Calculated change in volume per atom and distance to the site's neighbours for point defects in crystals that contain sulfur

For 9 point defects in crystals that contain sulfur, I give the change in volume per atom and distance to the site's neighbours below. These are calculated values, obtained with PET-OMat-S as implemented in UPET.

```
crystal,crystal structure,defect,change in volume (%),mean distance to neighbours (Å)
S,P3_121,"Se-doped, cell of 27 atoms",0.672,2.2339
ScZrAgS4,Imma,"O-doped, cell of 28 atoms",-1.174,2.3563
Zn4Te2SeS,Amm2,6.25% Cu,-0.762,2.4910
Mg3Zn5S8,Pm,"Cd-doped, cell of 32 atoms",1.661,2.5361
VCuSeS,Pmm2,25% Cd,2.837,2.5687
Zn3SeS2,P3m1,"Cl-doped, cell of 48 atoms",0.392,2.6761
AgBS2,I-42d,12.5% Pb,2.077,2.7781
Sn2SeS3,Ima2,"Sb-doped, cell of 24 atoms",1.372,2.9321
Pb7SeS6,R-3m,16.7% Br,4.623,3.3403
```

On the whole, the distance to the site's neighbours follows the change in volume per atom: a larger change in volume per atom mostly comes with a larger distance to the site's neighbours. I note an exception in VCuSeS with 25% Cd and Sb-doped Sn2SeS3. The change in volume per atom is 2.837 % for VCuSeS with 25% Cd and 1.372 % for Sb-doped Sn2SeS3, and the distance to the site's neighbours is 2.5687 Å and 2.9321 Å, so the distance to the site's neighbours of VCuSeS with 25% Cd is smaller. I find the largest change in volume per atom for Pb7SeS6 with 16.7% Br (4.623 %) and the smallest for O-doped ScZrAgS4 (-1.174 %).